**Elastic constant C33, minimum optical phonon frequency and elastic constant C11, crystals of space group P4mm**

For 17 crystals of space group P4mm, elastic constant C33, minimum optical phonon frequency and elastic constant C11 as calculated with PET-OMAD-S using UPET 0.3.1.

```
crystal     C33 (GPa)  min. optical phonon at Γ (cm⁻¹)  C11 (GPa)
SrHg2AsP           57                            15.75      82.92
Zn2AlAg2As        150                            25.65     102.85
BaCu2AsP           76                            28.48      90.30
Mg3Ag13           128                            45.35     128.31
InAg9AuSn         131                            45.71     132.05
RbTi2PC            63                            63.95     103.86
Nb2V2CN3          533                            67.73     476.05
Hf2Si2PI           41                            72.25     203.15
SrZn2AsP           75                            73.46     106.77
W3MoSi5Ge3        450                            77.30     364.25
KTi2PC             59                            80.70     108.92
Hf2Ge2SeS         213                            87.17     199.93
ZrTaV2Ge2         316                            95.28     193.24
CuRuMo2           378                           106.01     285.66
Ta2CuRu           308                           128.13     267.23
Ti2Nb2CN3         598                           143.19     468.81
TiCuRuW           269                           159.67     265.52
```

Crystals with a higher elastic constant C11 mostly have a higher elastic constant C33. Against the trend, Hf2Si2PI has a higher elastic constant C11 than Zn2AlAg2As, 203.15 GPa against 102.85 GPa, while its elastic constant C33 of 41 GPa is lower than the 150 GPa of Zn2AlAg2As.

The highest elastic constant C33 belongs to Ti2Nb2CN3 at 598 GPa, the lowest elastic constant C33 to Hf2Si2PI at 41 GPa. For the 6 crystals that contain phosphorus, the mean elastic constant C33 is 62 GPa, compared with 316 GPa for the rest. Whether each of these crystals can be made is not shown by such calculations, and some are known only on paper.